None of the values in this table are measured. The minimum direct gap, density and mean nearest-neighbour distance of these 14 crystals of two elements come from HSE06+D3 calculations carried out in VASP 6.6.1. One column is not a result of the calculations at all: the mean atomic mass is given by the formula.

| crystal | structure | mean atomic mass (u) | minimum direct gap (eV) | density (g/cm³) | mean nearest-neighbour distance (Å) |
|---|---|---|---|---|---|
| HgSe | Pnma | 139.8 | 2.330 | 8.1 | 2.48 |
| Sb2Te3 | P-3m1 | 125.3 | 0.629 | 6.3 | 3.01 |
| HgS | Pnma | 116.3 | 3.160 | 7.4 | 2.36 |
| HgO | Pnma | 108.3 | 3.028 | 10.4 | 2.03 |
| InSe | P-6m2 | 96.9 | 1.220 | 5.3 | 2.64 |
| Sb2Se3 | P-3m1 | 96.1 | 0.570 | 5.8 | 2.81 |
| HgCl2 | Pnma | 90.5 | 4.346 | 5.1 | 2.29 |
| InS | R-3m | 73.4 | 1.726 | 4.5 | 2.52 |
| SnS2 | P2_1/c | 60.9 | 3.054 | 3.4 | 2.40 |
| ZrS2 | CdI2 type | 51.8 | 2.573 | 3.7 | 2.56 |
| NbS3 | P-1 | 47.3 | 1.476 | 4.1 | 2.23 |
| AsCl3 | R-3 | 45.3 | 5.100 | 2.2 | 2.19 |
| SiS2 | CdI2 type | 30.7 | 2.911 | 2.8 | 2.29 |
| H3C5 | P2_1/c | 7.9 | 3.331 | 1.4 | 1.16 |

The largest minimum direct gap in the table belongs to AsCl3, at 5.100 eV, and the smallest to Sb2Se3, at 0.570 eV. A larger minimum direct gap usually goes with a smaller mean nearest-neighbour distance in this table. This is a tendency, and it has exceptions. SnS2 and NbS3 run against this: SnS2 has the larger minimum direct gap (3.054 eV against 1.476 eV), yet its mean nearest-neighbour distance is larger (2.40 Å against 2.23 Å). If we split the table, the 3 crystals that contain selenium average 1.373 eV in minimum direct gap, and the rest average 2.849 eV. The series HgO 3.028 eV, HgS 3.160 eV, HgSe 2.330 eV changes one element within its group, and the minimum direct gap goes up at some steps and down at others.